The table lists mean nearest-neighbour distance, density of states near the Fermi level, surface energy and work function for 10 films with (0001) faces. We compute all values with r2SCAN in VASP 6.6.1.

| crystal | crystal structure | film | mean nearest-neighbour distance (Å) | DOS within 0.2 eV of the Fermi level (states/eV per atom) | surface energy (J/m²) | work function (eV) |
|---|---|---|---|---|---|---|
| NbMo3(0001) | R-3m | 4.6 Å | 2.48 | 1.1 | 3.1 | 3.568 |
| Ru(0001) | hcp | 8.6 Å | 2.57 | 1.2 | 2.8 | 4.981 |
| HfTi3(0001) | P6_3/mmc | 7.0 Å | 2.84 | 1.9 | 2.2 | 4.422 |
| Sb(0001) | R-3m | 7.4 Å | 2.93 | 0.1 | 0.2 | 4.329 |
| Zr(0001) | P6/mmm | 8.3 Å | 2.98 | 1.4 | 2.2 | 3.330 |
| Hf(0001) | hcp | 12.5 Å | 3.03 | 1.1 | 2.0 | 4.517 |
| Li(0001) | R-3m | 14.9 Å | 3.03 | 0.5 | 0.5 | 3.302 |
| In(0001) | hcp | 7.9 Å | 3.28 | 0.5 | 0.3 | 4.110 |
| BaPb3(0001) | R-3m | 5.7 Å | 3.33 | 0.5 | 0.3 | 2.616 |
| La(0001) | hcp | 14.9 Å | 3.68 | 2.3 | 0.8 | 3.191 |

The table shows the surface energy mostly following the density of states near the Fermi level: higher density of states near the Fermi level, higher surface energy. La(0001) and NbMo3(0001) do not fit the tendency. With the higher density of states near the Fermi level (2.3 states/eV per atom against 1.1 states/eV per atom), La(0001) still has the lower surface energy (0.8 J/m² against 3.1 J/m²). For the density of states near the Fermi level, La(0001) leads the table with 2.3 states/eV per atom, and Sb(0001) comes last with 0.1 states/eV per atom.